Films with (110) faces: mean nearest-neighbour distance and surface energy

Here we give calculated mean nearest-neighbour distance and surface energy for 12 films with (110) faces. All values come from EAM runs in LAMMPS 22 Jul 2025.

```
crystal	crystal structure	film	mean nearest-neighbour distance (Å)	surface energy (J/m²)
Pd(110)	fcc	12.5 Å	2.670	1.5
PdPt(110)	P4/mmm	17.5 Å	2.710	2.0
FeNi(110)	P4/mmm	3.4 Å	2.478	1.7
FeNi2(110)	Pmmm	8.1 Å	2.435	1.7
TiAl(110)	P4/mmm	6.0 Å	2.795	1.2
CuAu(110)	P4/mmm	10.0 Å	2.639	1.4
AlNi(110)	P2_13	9.8 Å	2.414	2.0
Co2Cu(110)	I4/mmm	7.2 Å	2.485	1.9
Nb(110)	bcc	18.7 Å	2.817	2.0
Ru(110)	fcc	8.1 Å	2.671	2.9
Fe3Ni2(110)	I4/mmm	7.1 Å	2.495	1.7
Au(110)	fcc	13.0 Å	2.776	1.0
```

Of all entries, Ru(110) has the highest surface energy, at 2.9 J/m², and Au(110) the lowest, at 1.0 J/m². No clear link between mean nearest-neighbour distance and surface energy appears in these data.